Computed volume per atom and band gap on the k-point mesh for a set of crystals that contain cobalt

The table lists the volume per atom and band gap on the k-point mesh of 13 crystals that contain cobalt, calculated with PBE+U in VASP. Gaps under 0.1 eV are given as zero. Unlike the other columns, the mean atomic mass requires no calculation beyond the formula.

```
crystal	structure	volume per atom (Å³)	gap on the k-point mesh (eV)	mean atomic mass (u)
Na3Li3CoO4	P6_3mc	11.17	2.2	19
Ta2Zn2Co2O9	P-3c1	11.27	2.8	50
MnCoP2O7	C2	11.47	3.2	26
GdTm3Co14B6	P6/mmm	11.49	0.0	65
CoCu2SiO4	Pmn2_1	11.56	0.4	35
Li2FeCoF7	Imma	12.25	2.0	24
Ca2CoO3F	Cmme	12.62	0.7	29
Sr3NbCoO7	Aea2	13.93	0.6	44
CsCoCuF6	Imma	15.67	0.0	41
Ba3Co2O6	I4/mmm	15.81	0.9	57
RbCoSiO4	Pnma	16.49	1.3	34
Ba5Co2SbO10	P1	17.20	0.2	60
Gd2In8Co	P4/mmm	23.86	0.0	117
```

Crystals with a higher mean atomic mass tend to have a smaller band gap on the k-point mesh. A deviation: Ta2Zn2Co2O9 has mean atomic mass 50 u and band gap on the k-point mesh 2.8 eV, while Ca2CoO3F has mean atomic mass 29 u and band gap on the k-point mesh 0.7 eV. Although the mean atomic mass of Ta2Zn2Co2O9 is higher, its band gap on the k-point mesh is larger. Such calculations leave open whether all of these crystals can be made. A part of them exists only on paper.